# Calculated gap between filled and empty levels and maximum atomic spin moment for point defects in crystals that contain aluminium

Here are 9 point defects in crystals that contain aluminium, each with its gap between filled and empty levels and maximum atomic spin moment as calculated by PBE0@PBE. The calculations were run in GPAW. Before these calculations, each structure was relaxed with another method, PBEsol.

| crystal | crystal structure | defect | gap between filled and empty levels (eV) | max. spin moment of an atom (μB) |
|---|---|---|---|---|
| KAlF4 | P4/mbm | F interstitial, cell of 25 atoms | 4.457 | 0.459 |
| Ca4Al6O13 | I-43m | 3.85% N | 3.969 | 0.279 |
| AlGaO3 | R-3 | 16.7% N | 2.664 | 0.274 |
| AlBO3 | R-3c | Ge-doped, cell of 40 atoms | 2.499 | 0.264 |
| Al2GaInO6 | R3 | 16.7% N | 2.393 | 0.264 |
| Al3GaO6 | Cm | P-doped, cell of 30 atoms | 1.933 | 0.234 |
| Al2O3 | R-3c | Pb-doped, cell of 40 atoms | 1.865 | 0.253 |
| YAl2GaN4 | P-42m | Y vacancy, cell of 31 atoms | 1.840 | 0.234 |
| AlBiO3 | R3c | Hg-doped, cell of 40 atoms | 1.597 | 0.121 |

Of all the crystals in the table, the F interstitial in KAlF4 has the largest gap between filled and empty levels, at 4.457 eV, and Hg-doped AlBiO3 has the smallest, at 1.597 eV. As a rule of thumb, the gap between filled and empty levels follows the maximum atomic spin moment here. A crystal whose maximum atomic spin moment is larger mostly has a gap between filled and empty levels that is larger.

The tendency does not hold everywhere. Compared with P-doped Al3GaO6, Pb-doped Al2O3 has a larger maximum atomic spin moment (0.253 μB against 0.234 μB) but a smaller gap between filled and empty levels (1.865 eV against 1.933 eV). Compare Ca4Al6O13 with 3.85% N and AlGaO3 with 16.7% N. Their maximum atomic spin moment hardly differs, at 0.279 μB and 0.274 μB, while their gap between filled and empty levels is clearly apart, at 3.969 eV and 2.664 eV.